The table below lists outward shift of the neighbours and maximum shift of a host atom for 11 point defects in crystals that contain gold, calculated with PET-MAD-S 1.6 in UPET 0.3.1.

| crystal | crystal structure | defect | mean outward shift of neighbours (Å) | max. shift of a host atom (Å) |
|---|---|---|---|---|
| MgAu | CsCl type | Mg vacancy, cell of 31 atoms | -0.07 | 0.07 |
| In3Au2Sb | R3m | Sb-on-Au antisite (next to 5 In and 3 Sb), +2% biaxial strain in the (0001) plane, cell of 24 atoms | 0.14 | 0.19 |
| Ag2AuIr | Pmm2 | Ir vacancy, cell of 31 atoms | -0.03 | 0.15 |
| Al4CuAu | Cccm | Al-on-Cu antisite, cell of 36 atoms | 0.08 | 0.14 |
| TlAuP2 | R3m | P-on-Tl antisite, cell of 28 atoms | -0.36 | 0.47 |
| Au5Sn | R32 | Sn-on-Au antisite (next to 9 Au and 3 Sn), cell of 24 atoms | 0.04 | 0.17 |
| Au2Bi | cubic Laves | Au vacancy, cell of 23 atoms | -0.09 | 0.12 |
| AuPd2 | Immm | Pd-on-Au antisite, cell of 27 atoms | -0.02 | 0.03 |
| AuSnAs | C2 | As-on-Au antisite, cell of 36 atoms | 0.04 | 0.16 |
| AgAuPd6Sn4 | P-3m1 | Sn vacancy (next to 3 Ag and 8 Pd), cell of 35 atoms | 0.02 | 0.56 |
| In2Ag3Au3 | Pmm2 | In vacancy, cell of 31 atoms | -0.08 | 0.21 |

Within this set, the outward shift of the neighbours gives no clear indication of the maximum shift of a host atom. The largest outward shift of the neighbours in the table is that of the Sb-on-Au antisite in In3Au2Sb, at 0.14 Å, and the smallest is that of the P-on-Tl antisite in TlAuP2, at -0.36 Å.